### Table of outward shift of the neighbours, maximum shift of a host atom and density of states near the Fermi level for point defects in crystals that contain lithium

We calculated the outward shift of the neighbours, maximum shift of a host atom and density of states near the Fermi level of 11 point defects in crystals that contain lithium with r2SCAN, using VASP. The table collects the results.

\begin{tabular}{lrrrrr}
\hline
crystal & crystal structure & defect & mean outward shift of neighbours (Å) & max. shift of a host atom (Å) & DOS within 0.4 eV of the Fermi level (states/eV per atom) \\
\hline
LiIn & CsCl type & Li-on-In antisite, cell of 32 atoms & 0.004 & 0.042 & 0.29 \\
LiMg14Zr & Amm2 & Mg vacancy (site 1 of 7), cell of 31 atoms & -0.023 & 0.044 & 0.46 \\
LiPd2Ge & Heusler & Ge-on-Pd antisite, cell of 32 atoms & 0.014 & 0.051 & 0.34 \\
LiHg & CsCl type & Hg vacancy, cell of 31 atoms & -0.032 & 0.066 & 0.31 \\
LiGa2Ir & Heusler & Ga-on-Ir antisite, cell of 32 atoms & 0.077 & 0.077 & 0.32 \\
Li3Ag & Fm-3m & Li-on-Ag antisite, cell of 32 atoms & 0.080 & 0.080 & 0.36 \\
LiMgSb & half-Heusler & Sb vacancy, cell of 23 atoms & -0.122 & 0.165 & 0.16 \\
Li2CdGe & Heusler & Cd vacancy, cell of 31 atoms & -0.194 & 0.194 & 0.30 \\
Ba2LiOsO6 & Fm-3m & Li-on-Os antisite, cell of 40 atoms & 0.173 & 0.217 & 0.45 \\
Li2AuGe & F-43m & Li vacancy (next to 4 Ge and 4 Li), cell of 31 atoms & -0.147 & 0.240 & 0.26 \\
Li5Sn2 & R-3m & Li vacancy (next to 5 Li and 3 Sn), cell of 27 atoms & -0.152 & 0.242 & 0.18 \\
\hline
\end{tabular}

Crystals with a larger outward shift of the neighbours mostly have a higher density of states near the Fermi level too. Compare the Ga-on-Ir antisite in LiGa2Ir and the Mg vacancy in LiMg14Zr. The outward shift of the neighbours of the Ga-on-Ir antisite in LiGa2Ir is larger, 0.077 Å against -0.023 Å, but its density of states near the Fermi level is lower: 0.32 states/eV per atom against 0.46 states/eV per atom.